For this exercise we calculated the Fermi velocity, volume per atom and density of states near the Fermi level of 8 crystals that contain aluminium with PBE, using GPAW, and collected the results in the table.

```
crystal                mean Fermi velocity (×10⁵ m/s)  volume per atom (Å³)  DOS within 0.2 eV of the Fermi level (states/eV per atom)
AlCuAu2 (I-4m2)                                 9.360                  15.8                                                       0.26
ZnAlPt (half-Heusler)                           9.590                  17.6                                                       0.40
AlIn (Cmmm)                                    14.562                  22.1                                                       0.41
Ba2AlAs (Amm2)                                  2.861                  34.3                                                       0.55
HfAlC2 (P-6m2)                                  3.891                  13.5                                                       0.65
AlNiPt (P3m1)                                   4.439                  13.8                                                       0.66
NbAlW2 (Heusler)                                4.370                  16.2                                                       0.92
TaAlAgRu (F-43m)                                2.552                  16.0                                                       0.96
```

- Sorting the crystals by volume per atom does not bring any order into the density of states near the Fermi level.
- No crystal in the table exceeds Ba2AlAs in volume per atom (34.3 Å³), and none falls below HfAlC2 (13.5 Å³).
- With a volume per atom of 15.8 Å³ and 16.0 Å³, AlCuAu2 and TaAlAgRu are almost alike in this respect. Their density of states near the Fermi level is not: 0.26 states/eV per atom against 0.96 states/eV per atom.